The table below lists the work function and density of states near the Fermi level of 11 films with (110) faces, all calculated with r2SCAN+rVV10 in VASP. Before these calculations, the crystal structures were relaxed with PBE.

| crystal | crystal structure | film | work function (eV) | DOS within 0.2 eV of the Fermi level (states/eV per atom) |
|---|---|---|---|---|
| GaCo(110) | CsCl type | 12.2 Å | 4.96 | 0.552 |
| TiRu(110) | CsCl type | 6.5 Å | 4.73 | 0.659 |
| MnPtSb(110) | – | 11 Å, Mn at the surface | 4.72 | 0.417 |
| Mg4CdAg5(110) | P4/mmm | 7.1 Å | 4.16 | 0.342 |
| TiNbSi4(110) | F222 | 4.2 Å | 4.14 | 0.683 |
| Li2AgSn(110) | F-43m | 4.7 Å | 3.87 | 0.389 |
| HfCoSi(110) | half-Heusler | 8.2 Å | 3.82 | 0.678 |
| ScAg(110) | CsCl type | 9.7 Å | 3.78 | 0.971 |
| Hf2Ta3C5(110) | I4/mmm | 6.8 Å | 3.46 | 0.221 |
| BaSi2(110) | I4_1/amd | 6.6 Å | 3.11 | 0.405 |
| HfTi2N3(110) | I4/mmm | 8.7 Å | 2.42 | 0.464 |

For density of states near the Fermi level, the extremes are ScAg(110) (0.971 states/eV per atom), with the highest value, and Hf2Ta3C5(110) (0.221 states/eV per atom), with the lowest value. There is no obvious link between density of states near the Fermi level and work function among these crystals.